## Mean nearest-neighbour distance and surface energy of films with (100) faces that contain nickel

The table lists the mean nearest-neighbour distance and surface energy of 16 films with (100) faces that contain nickel, all calculated with PET-OMat-S in UPET.

```
crystal,crystal structure,film,mean nearest-neighbour distance (Å),surface energy (J/m²)
CoNiSi2(100),P2_1,13.2 Å,2.28,1.663
CoNiSi(100),Pnma,4.9 Å,2.29,2.102
Co3Ni2Si10(100),C2/m,10.8 Å,2.29,1.744
NiSi(100),Pmmn,5.9 Å,2.31,1.615
CoNiRuSi6(100),Imm2,5.7 Å,2.33,1.420
HfNi2Si2(100),I4/mmm,7.4 Å,2.35,2.100
CeNi2SiGe(100),I4mm,6.1 Å,2.42,1.418
CoNiPt(100),P4/nmm,3.9 Å,2.42,2.186
CaZnNiP2(100),I-4m2,5.8 Å,2.43,0.747
NiPd2IrGe2(100),P4/nmm,7.4 Å,2.44,1.259
Fe2CoNi3(100),C2,6.1 Å,2.46,2.081
Ni2Pd(100),Immm,6.6 Å,2.46,1.954
BaNiCuAs2(100),I-4m2,4.2 Å,2.49,0.543
Al4Ni3Pt(100),Cmmm,11.6 Å,2.49,2.019
TiNi(100),Cmcm,11.2 Å,2.50,2.023
ThNi(100),Pnma,6.9 Å,2.72,1.385
```

Sorting the crystals by surface energy gives no recognizable pattern in the mean nearest-neighbour distance. CoNiPt(100) reaches the highest surface energy in the table (2.186 J/m²), while BaNiCuAs2(100) has the lowest (0.543 J/m²).